Below are the calculated electron affinity and minimum direct gap of 16 films that contain aluminium. All values were obtained with PBEsol in CP2K. The geometries used here had been relaxed with r2SCAN.

```
crystal             crystal structure    film  electron affinity (eV)  minimum direct gap (eV)
AlGaAsN(11-20)                    R3m   3.6 Å                   3.573                      2.3
Al2GaAs2P(11-20)                 P3m1   4.0 Å                   3.662                      2.0
Al4GaSb2As3(11-20)                R3m   6.2 Å                   4.954                      0.2
Al2InSb3(100)                   I-4m2   8.9 Å                   4.064                      1.0
Al5As3P2(11-20)                   R3m   5.9 Å                   5.246                      0.3
AlGa2InP4(010)                     Cm   9.8 Å                   4.048                      1.7
Al3SbPN(010)                       Cm   7.3 Å                   3.952                      1.1
NbAlO4(001)                      C2/m  12.3 Å                   3.693                      3.3
Al2PN(11-20)                      R3m   8.7 Å                   4.429                      0.9
AlGaIn3P5(11-20)                  R3m   6.1 Å                   4.790                      0.7
AlAs(110)                 zinc blende   8.0 Å                   4.275                      1.6
Al2B3As5(100)                      C2  16.5 Å                   3.544                      0.9
Al4GaSb5(100)                    Imm2   8.7 Å                   4.173                      0.7
AlGa4Sb2As3(11-20)                R3m   4.1 Å                   3.651                      1.6
Al2In3As3P2(11-20)                R3m   4.1 Å                   3.794                      2.0
LaAlO3(11-20)                    R-3c  10.7 Å                   2.703                      3.5
```

Al5As3P2(11-20) shows the largest electron affinity, 5.246 eV, while LaAlO3(11-20) shows the smallest electron affinity, 2.703 eV. Crystals with a larger electron affinity tend to have a smaller minimum direct gap. The tendency does not hold for AlGa2InP4(010) and Al2B3As5(100). Although AlGa2InP4(010) has the larger electron affinity, 4.048 eV compared with 3.544 eV, its minimum direct gap of 1.7 eV is larger than the 0.9 eV of Al2B3As5(100). Although NbAlO4(001) and AlGa4Sb2As3(11-20) differ little in electron affinity, with 3.693 eV and 3.651 eV, the minimum direct gap is 3.3 eV for NbAlO4(001) and 1.6 eV for AlGa4Sb2As3(11-20).